**Calculated values of substitution energy and density of states near the Fermi level for point defects in crystals that contain nitrogen**

We calculate the substitution energy and density of states near the Fermi level of 6 point defects in crystals that contain nitrogen with LDA in GPAW, and the table below gives the results.

```
crystal  crystal structure                      defect  substitution energy (eV)  DOS within 0.4 eV of the Fermi level (states/eV per atom)
HfWN                  P31m   O-doped, cell of 27 atoms                     -0.26                                                      0.337
Ti2CN                 R-3m   B-doped, cell of 28 atoms                      0.98                                                      0.298
ZrHfN2               P-6m2   P-doped, cell of 36 atoms                      4.00                                                      0.251
NbW2C2N               P3m1   O-doped, cell of 24 atoms                     -0.95                                                      0.148
TaNbN2                Pmm2   P-doped, cell of 32 atoms                      3.49                                                      0.111
YSc2N3               P-3m1  Hf-doped, cell of 24 atoms                     -0.75                                                      0.083
```

P-doped ZrHfN2 has the highest substitution energy in the table, 4.00 eV, and O-doped NbW2C2N has the lowest substitution energy, -0.95 eV. Sorting by substitution energy leaves the density of states near the Fermi level without a clear pattern.